# A table of c-axis Drude plasma energy, mean nearest-neighbour distance and product of resistivity and mean free path for crystals that contain iridium

The table below lists the c-axis Drude plasma energy, mean nearest-neighbour distance and product of resistivity and mean free path of 10 crystals that contain iridium, all calculated with PBE in VASP.

\begin{tabular}{lrrrr}
\hline
crystal & structure & c-axis Drude plasma energy (eV) & mean nearest-neighbour distance (Å) & resistivity × mean free path (×10⁻¹⁶ Ω m²) \\
\hline
RhIr & P4/nmm & 8.4 & 2.717 & 4.246 \\
CoIr & P4/mmm & 7.2 & 2.596 & 4.390 \\
CoIr & NiAs type & 5.8 & 2.602 & 5.482 \\
NiIrRu2 & P3m1 & 6.0 & 2.597 & 6.092 \\
Co3Ir & P-6m2 & 4.6 & 2.505 & 6.923 \\
AlCo2Ir & P4/mmm & 3.9 & 2.502 & 8.600 \\
CuIr & P4/nmm & 4.7 & 2.599 & 10.059 \\
LaIrSi3 & I4mm & 3.8 & 2.550 & 19.610 \\
Al3RhIr2 & P4/mmm & 4.3 & 2.602 & 21.810 \\
BaIr2B2 & I4/mmm & 2.6 & 2.399 & 27.092 \\
\hline
\end{tabular}

On the whole, product of resistivity and mean free path and c-axis Drude plasma energy pull in opposite directions here: where the product of resistivity and mean free path is larger, the c-axis Drude plasma energy is usually lower. Counterexample: NiIrRu2, product of resistivity and mean free path 6.092 ×10⁻¹⁶ Ω m², c-axis Drude plasma energy 6.0 eV, against CoIr (NiAs type), product of resistivity and mean free path 5.482 ×10⁻¹⁶ Ω m², c-axis Drude plasma energy 5.8 eV. The product of resistivity and mean free path is larger for NiIrRu2, the c-axis Drude plasma energy higher. Of the crystals listed, 4 contain cobalt. Their mean product of resistivity and mean free path is 6.349 ×10⁻¹⁶ Ω m², while the others have a mean of 14.818 ×10⁻¹⁶ Ω m².